### Tabulated defect formation energy and outward shift of the neighbours for point defects in crystals that contain antimony

For 6 point defects in crystals that contain antimony, the defect formation energy and outward shift of the neighbours were computed with the unnamed code using r2SCAN. The values are collected in the table below.

<table>
<tr><th>crystal</th><th>crystal structure</th><th>defect</th><th>defect formation energy (eV)</th><th>mean outward shift of neighbours (Å)</th></tr>
<tr><td>Ga6Sb3As2P</td><td>Cm</td><td>Ga vacancy (site 6 of 6), cell of 23 atoms</td><td>2.7</td><td>-0.205</td></tr>
<tr><td>AlIn6Sb7</td><td>R3</td><td>Al-on-In antisite (site 2 of 2), cell of 42 atoms</td><td>0.0</td><td>-0.129</td></tr>
<tr><td>AlGaInSb3</td><td>Cm</td><td>Ga-on-In antisite, cell of 36 atoms</td><td>0.1</td><td>-0.128</td></tr>
<tr><td>Ga6SbAsP4</td><td>C222</td><td>As-on-Ga antisite (next to 4 P), cell of 48 atoms</td><td>2.6</td><td>0.144</td></tr>
<tr><td>CdSbO3</td><td>R3</td><td>Cd vacancy (site 2 of 2), cell of 29 atoms</td><td>1.5</td><td>0.151</td></tr>
<tr><td>GaInSb2</td><td>R3m</td><td>Sb-on-Ga antisite (site 1 of 2), cell of 32 atoms</td><td>1.7</td><td>0.215</td></tr>
</table>

In this set, knowing the defect formation energy of a crystal says little about its outward shift of the neighbours. Of the crystals listed, the Sb-on-Ga antisite in GaInSb2 has the largest outward shift of the neighbours, at 0.215 Å, and the Ga vacancy in Ga6Sb3As2P the smallest, at -0.205 Å.

Defect energies in this section are for neutral defects, with atoms exchanged with the pure elements.